The entries in the table are the band gaps of 13 crystals of space group C2/m, computed with HSE06@PBE in GPAW 26.7.0. The crystal structures used here had been relaxed beforehand with PBE+D3(BJ). The mean atomic mass is simply obtained from the formula, whereas the other values come from the calculations.

| crystal | band gap (eV) | mean atomic mass (u) |
|---|---|---|
| LiGaCl4 | 4.5 | 36 |
| Mg2BrCl3 | 6.5 | 39 |
| TeO3 | 3.6 | 44 |
| ZrSeS | 1.2 | 67 |
| MgZnBr4 | 4.5 | 68 |
| CdHgCl4 | 3.6 | 76 |
| Zr2Hg2P3Cl3 | 0.7 | 78 |
| Sn2Se3S | 1.1 | 84 |
| BiSbS3 | 1.1 | 85 |
| GaInSe2 | 1.3 | 86 |
| LiAsI4 | 2.2 | 98 |
| HfPt2Se6 | 0.6 | 116 |
| WMoTe4 | 1.0 | 132 |

On the whole, the band gap is smaller where the mean atomic mass is higher. LiAsI4 and Zr2Hg2P3Cl3 go against this trend. LiAsI4 has the higher mean atomic mass of the two (98 u against 78 u), yet its band gap, 2.2 eV, is larger than that of Zr2Hg2P3Cl3, 0.7 eV. ZrSeS and MgZnBr4 have nearly the same mean atomic mass (67 u and 68 u), but clearly different values of band gap, 1.2 eV and 4.5 eV. The mean band gap is 1.1 eV for the 4 crystals that contain selenium and 3.1 eV for all other crystals in the table.